Calculations with HSE06@PBE in GPAW were carried out for 12 crystals that contain phosphorus. The table gives the resulting band gaps. The structures used here are those obtained from a relaxation with PBEsol. The mean atomic mass is derived from the formula alone and does not come from the calculations.

| crystal | structure | band gap (eV) | mean atomic mass (u) |
|---|---|---|---|
| BaPTe3 | P2_1/c | 1.607 | 110.2 |
| Al2Ga2Sb3P | Amm2 | 0.791 | 73.7 |
| AlIn3P4 | P3m1 | 1.864 | 61.9 |
| CdGeP2 | I-42d | 1.623 | 61.7 |
| Al6Sb3AsP2 | Cm | 1.078 | 55.3 |
| Al6SbAs3P2 | Cm | 1.858 | 47.5 |
| Al3SbP2 | Imm2 | 1.284 | 44.1 |
| Li4Zn4SbP3 | P-43m | 1.067 | 42.0 |
| Al2AsP | F-43m | 2.091 | 40.0 |
| Mg3AsP | Cmme | 1.164 | 35.8 |
| Al2GaP2N | I-4m2 | 1.205 | 33.3 |
| Mg6SbPN2 | P4/mmm | 1.891 | 32.7 |

No clear relation between the band gap and the mean atomic mass is apparent in this table. These results do not indicate whether every crystal listed can be prepared, and some are purely hypothetical.